# Point defects in crystals that contain scandium: defect formation energy and maximum gap near the Fermi level

The defect formation energy and maximum gap near the Fermi level of 6 point defects in crystals that contain scandium were computed with r2SCAN in VASP 6.6.1. The table collects the results.

| crystal | crystal structure | defect | defect formation energy (eV) | max. gap near the Fermi level (eV) |
|---|---|---|---|---|
| Sc3Ga2InN6 | P3m1 | Sc-on-In antisite, cell of 48 atoms | −4.6 | 1.481 |
| Sc4AlN5 | C2/m | N vacancy (next to 2 Al and 4 Sc), cell of 29 atoms | 3.8 | 0.622 |
| Sc3Al4GaN8 | Cm | N vacancy (site 4 of 8), cell of 31 atoms | 4.9 | 0.827 |
| Sc3GaO6 | R-3 | O vacancy, cell of 39 atoms | 6.1 | 2.952 |
| MgScGaO4 | Imma | Ga vacancy, cell of 27 atoms | 9.3 | 3.004 |
| ScAlN2 | Pna2_1 | Al vacancy, cell of 31 atoms | 9.5 | 1.953 |

There is a tendency for the defect formation energy to increase with the maximum gap near the Fermi level. An exception is the Sc-on-In antisite in Sc3Ga2InN6. Its maximum gap near the Fermi level is larger than that of the N vacancy in Sc4AlN5 (1.481 eV against 0.622 eV), but its defect formation energy is lower: −4.6 eV against 3.8 eV. For the 3 crystals that contain aluminium, the mean maximum gap near the Fermi level is 1.134 eV, against 2.479 eV for the rest. The maximum gap near the Fermi level ranges from 0.622 eV for the N vacancy in Sc4AlN5 to 3.004 eV for the Ga vacancy in MgScGaO4. Each defect is neutral, and its energy is for atoms exchanged with the pure elements.